# Maximum gap near the Fermi level, change in volume per atom and distance to the site's neighbours for point defects in crystals that contain antimony

This table holds 7 point defects in crystals that contain antimony. Its columns give the maximum gap near the Fermi level, change in volume per atom and distance to the site's neighbours. All values came from r2SCAN calculations in the unnamed code.

| crystal | crystal structure | defect | max. gap near the Fermi level (eV) | change in volume (%) | mean distance to neighbours (Å) |
|---|---|---|---|---|---|
| NbSbO4 | Pna2_1 | 12.5% Sn | 1.29 | 0.0 | 2.18 |
| RbGaSbH | P3m1 | Si-doped, cell of 36 atoms | 1.15 | -1.3 | 2.47 |
| Al2In2Sb3As | Pm | P-doped, cell of 32 atoms | 0.51 | -0.6 | 2.53 |
| GaCdSbSe | R3m | 14.3% Ag | 0.58 | -0.9 | 2.67 |
| AlGa2Sb3 | C222_1 | 6.25% Mg | 0.86 | 0.5 | 2.76 |
| ZnSb | Pbca | Te-doped, cell of 32 atoms | 0.28 | 0.5 | 2.86 |
| ScPdSb | half-Heusler | Sr-doped, cell of 24 atoms | 0.39 | 3.1 | 2.91 |

NbSbO4 with 12.5% Sn had the largest maximum gap near the Fermi level in the table, 1.29 eV. Te-doped ZnSb had the smallest, 0.28 eV. A larger distance to the site's neighbours generally went with a smaller maximum gap near the Fermi level. This was a tendency, not a strict rule. AlGa2Sb3 with 6.25% Mg went against this. Its distance to the site's neighbours was larger than that of P-doped Al2In2Sb3As (2.76 Å against 2.53 Å). Yet its maximum gap near the Fermi level was larger: 0.86 eV against 0.51 eV.